We calculated the minimum direct gaps of 14 crystals that contain scandium. The method was PBEsol, and the runs were done in Quantum ESPRESSO. The geometries were fixed in advance. They had been relaxed with PBE. Keep in mind that the mean atomic mass is not computed. It is fixed by the formula.

```
crystal,structure,minimum direct gap (eV),mean atomic mass (u)
ScAlO3,Pnma,4.728,24.0
La5ScO9,R3,3.861,58.9
ScTaO4,P-4m2,2.874,48.3
La2ScAlO6,P4/mmm,2.850,44.6
ScTaSn2O6,Pmm2,2.099,55.9
ScGa2N3,P3m1,1.912,37.7
ScGaIn2O6,P-6m2,1.754,44.0
Sc3AlN4,P-6m2,1.640,27.2
Sc3AlN4,R-3m,1.459,27.2
Sc4In3N7,R3m,1.329,44.5
Y2Sc2Al3N7,R-3m,1.227,31.9
Sc2BiN3,Immm,1.194,56.8
Sc5InN6,C2/m,0.924,35.3
ScInBN3,P-3m1,0.851,35.4
```

In the table, ScAlO3 has the largest minimum direct gap. That value is 4.728 eV. At the other end sits ScInBN3, with 0.851 eV. The mean atomic mass and the minimum direct gap do not track each other here. Knowing one tells you little about the other. Group the crystals. The 6 that contain oxygen have a mean minimum direct gap of 3.028 eV. The remaining ones have a mean of 1.317 eV.